Each row is one of 10 crystals of space group R-3m, with its calculated elastic constant C11 and formation energy. The method was r2SCAN, and the program was the unnamed code.

| crystal | C11 (GPa) | formation energy (eV/atom) |
|---|---|---|
| SnN3 | 197.76 | 0.914 |
| ZrMoSi2 | 223.09 | −0.250 |
| CuBiO2 | 140.66 | −0.875 |
| Mg2Ni3N | 240.49 | 0.175 |
| In2AsP | 123.89 | −0.127 |
| SiSn | 83.99 | 0.252 |
| GePb4Te5 | 79.47 | −0.392 |
| NbW4 | 464.36 | −0.054 |
| ScInN2 | 397.81 | −1.032 |
| SrNiF6 | 94.81 | −2.745 |

The highest formation energy belongs to SnN3 (0.914 eV/atom), and the lowest formation energy to SrNiF6 (−2.745 eV/atom). No clear link between elastic constant C11 and formation energy appears here.